Calculated distance to the site's neighbours and change in volume per atom of point defects in crystals that contain caesium

The table lists the distance to the site's neighbours and change in volume per atom of 17 point defects in crystals that contain caesium, all calculated with r2SCAN in VASP.

| crystal | crystal structure | defect | mean distance to neighbours (Å) | change in volume (%) |
|---|---|---|---|---|
| Cs2PtBr6 | Fm-3m | In-doped, cell of 36 atoms | 2.698 | 0.23 |
| Cs3Sb2Cl9 | P321 | Te-doped, cell of 28 atoms | 2.868 | 2.74 |
| Cs2IF | P4/mbm | S-doped, cell of 32 atoms | 4.058 | -1.66 |
| Cs2InAgF6 | Fm-3m | 8.33% O | 2.048 | -3.03 |
| CsSbO3 | cubic perovskite | 25% Sn | 2.145 | 1.44 |
| Cs2GeF6 | Fm-3m | Sn-doped, cell of 36 atoms | 1.982 | 1.39 |
| CsAu | CsCl type | Cu-doped, cell of 32 atoms | 3.723 | 0.07 |
| Cs2CoF6 | Fm-3m | Ni-doped, cell of 36 atoms | 1.789 | -0.36 |
| CsCu4S3 | P4/mmm | 8.33% Cl | 2.820 | 2.66 |
| CsKScAgCl6 | F-43m | Mg-doped, cell of 40 atoms | 2.542 | -1.44 |
| CsHgSb | P6_3/mmc | 12.5% Sn | 2.830 | 0.10 |
| Cs2TaCl6 | Fm-3m | Bi-doped, cell of 36 atoms | 2.715 | 2.87 |
| Cs2NaLaCl6 | Fm-3m | Br-doped, cell of 30 atoms | 2.883 | 0.96 |
| CsAg2Br3 | Cmcm | S-doped, cell of 24 atoms | 2.499 | -2.77 |
| Cs2Al2As2O7 | Imm2 | N-doped, cell of 26 atoms | 1.834 | 1.35 |
| CsCd4As3 | P4/mmm | Ba-doped, cell of 32 atoms | 4.125 | -2.73 |
| CsMgCl3 | P6_3/mmc | Br-doped, cell of 30 atoms | 2.665 | 1.08 |

At 2.87 %, the change in volume per atom of Bi-doped Cs2TaCl6 is the largest in the set. That of Cs2InAgF6 with 8.33% O, -3.03 %, is the smallest. For these crystals, knowing the distance to the site's neighbours says little about the change in volume per atom. With a distance to the site's neighbours of 2.868 Å for Te-doped Cs3Sb2Cl9 and 2.830 Å for CsHgSb with 12.5% Sn, the two are almost alike in this respect, while their changes in volume per atom of 2.74 % and 0.10 % differ clearly.